Films with (110) faces: minimum direct gap, ionisation energy and electron affinity

Using VASP and the r2SCAN+D4 method, we computed the minimum direct gap, ionisation energy and electron affinity for 8 films with (110) faces, and the table gathers them in one place. The atomic positions and cell shapes come from an earlier relaxation with r2SCAN, a different method from the one used for the values themselves.

| crystal | crystal structure | film | minimum direct gap (eV) | ionisation energy (eV) | electron affinity (eV) |
|---|---|---|---|---|---|
| KCl(110) | CsCl type | 10.6 Å | 5.09 | 5.846 | 0.75 |
| Li2SiO3(110) | Cmc2_1 | 4.6 Å | 4.89 | 6.801 | 2.08 |
| RbBr(110) | rock salt | 12.4 Å | 4.42 | 5.674 | 1.26 |
| SiO2(110) | rutile | 8.9 Å | 4.39 | 8.085 | 3.70 |
| NaHS(110) | P2_1/m | 8.7 Å | 3.98 | 5.271 | 1.35 |
| MgO(110) | rock salt | 6.0 Å | 2.57 | 4.910 | 2.34 |
| LaSO(110) | Cmce | 10.7 Å | 2.34 | 3.812 | 1.60 |
| Ca2AuN(110) | Cmcm | 3.4 Å | 0.85 | 2.662 | 1.91 |

The largest minimum direct gap belongs to KCl(110) (5.09 eV), while Ca2AuN(110) has the smallest (0.85 eV). The minimum direct gap and the ionisation energy are broadly linked, in that crystals with a larger minimum direct gap mostly show a higher ionisation energy. Compare KCl(110) and SiO2(110): the minimum direct gap is larger for KCl(110) (5.09 eV, against 4.39 eV), while the ionisation energy is lower (5.846 eV, against 8.085 eV). Although RbBr(110) and SiO2(110) share almost the same minimum direct gap, 4.42 eV and 4.39 eV, the ionisation energy of RbBr(110) is 5.674 eV and that of SiO2(110) is 8.085 eV.